# Crystals of space group I-4: volume per atom, Young's modulus and maximum zone-centre phonon frequency without LO shift

The following table contains volume per atom, Young's modulus and maximum zone-centre phonon frequency without LO shift for 8 crystals of space group I-4. The values were calculated with LAMMPS at the Stillinger-Weber level.

| crystal | volume per atom (Å³) | Young's modulus (GPa) | max. phonon at Γ, no LO shift (cm⁻¹) |
|---|---|---|---|
| Cd4HgS5 | 24.9 | 94.14 | 377.0 |
| Hg5Te4Se | 32.5 | 40.69 | 199.6 |
| Zn5Te4Se | 27.2 | 65.17 | 304.0 |
| Cd4HgTe5 | 33.9 | 49.00 | 200.4 |
| Cd4HgSe5 | 27.8 | 72.36 | 253.9 |
| Zn4TeSe2S | 23.5 | 87.11 | 415.4 |
| Cd5Te4Se | 32.6 | 55.94 | 229.5 |
| Zn4HgTe5 | 29.4 | 50.48 | 274.1 |

Among the crystals listed, Cd4HgS5 has the highest Young's modulus, at 94.14 GPa, and Hg5Te4Se the lowest, at 40.69 GPa. The maximum zone-centre phonon frequency without LO shift is mostly higher where the Young's modulus is higher. An exception is formed by Cd4HgS5 and Zn4TeSe2S: the Young's modulus of Cd4HgS5 (94.14 GPa) is higher than that of Zn4TeSe2S (87.11 GPa), yet its maximum zone-centre phonon frequency without LO shift (377.0 cm⁻¹) is lower than that of Zn4TeSe2S (415.4 cm⁻¹). In the series Zn5Te4Se 65.17 GPa, Cd5Te4Se 55.94 GPa, Hg5Te4Se 40.69 GPa, a single element is replaced by the next one down its group, and the Young's modulus falls at each step.